Here we compare densities of states near the Fermi level for 11 crystals that contain silver. The values come from calculations with PBEsol, run in Quantum ESPRESSO 7.5. The geometry was not relaxed here. That step used PBE beforehand. The formula fixes the mean atomic mass. It is not an output of the calculations.

```json
[
  {"crystal": "Mg2In3Ag3", "structure": "P-6m2", "mean atomic mass (u)": 90, "DOS within 0.2 eV of the Fermi level (states/eV per atom)": 0.297},
  {"crystal": "Ag2PtO2", "structure": "R-3m", "mean atomic mass (u)": 89, "DOS within 0.2 eV of the Fermi level (states/eV per atom)": 0.260},
  {"crystal": "Ag3Au", "structure": "R-3m", "mean atomic mass (u)": 130, "DOS within 0.2 eV of the Fermi level (states/eV per atom)": 0.269},
  {"crystal": "LiAgCl3", "structure": "R3c", "mean atomic mass (u)": 44, "DOS within 0.2 eV of the Fermi level (states/eV per atom)": 0.531},
  {"crystal": "AgInTe2", "structure": "P-42_1m", "mean atomic mass (u)": 119, "DOS within 0.2 eV of the Fermi level (states/eV per atom)": 0.291},
  {"crystal": "AgW", "structure": "Cmmm", "mean atomic mass (u)": 146, "DOS within 0.2 eV of the Fermi level (states/eV per atom)": 0.702},
  {"crystal": "CoCuAg2", "structure": "R3m", "mean atomic mass (u)": 85, "DOS within 0.2 eV of the Fermi level (states/eV per atom)": 0.791},
  {"crystal": "Al4NiCu2Ag", "structure": "Pmmm", "mean atomic mass (u)": 50, "DOS within 0.2 eV of the Fermi level (states/eV per atom)": 0.226},
  {"crystal": "Al6NiAg", "structure": "P-6m2", "mean atomic mass (u)": 41, "DOS within 0.2 eV of the Fermi level (states/eV per atom)": 0.509},
  {"crystal": "InAg2Sb", "structure": "Pmma", "mean atomic mass (u)": 113, "DOS within 0.2 eV of the Fermi level (states/eV per atom)": 0.383},
  {"crystal": "AgIrW2", "structure": "Pmm2", "mean atomic mass (u)": 167, "DOS within 0.2 eV of the Fermi level (states/eV per atom)": 0.683}
]
```

Knowing the density of states near the Fermi level of a crystal here does not help predict its mean atomic mass. Compare the two ends. CoCuAg2 shows the highest density of states near the Fermi level, 0.791 states/eV per atom. Al4NiCu2Ag shows the lowest density of states near the Fermi level, 0.226 states/eV per atom.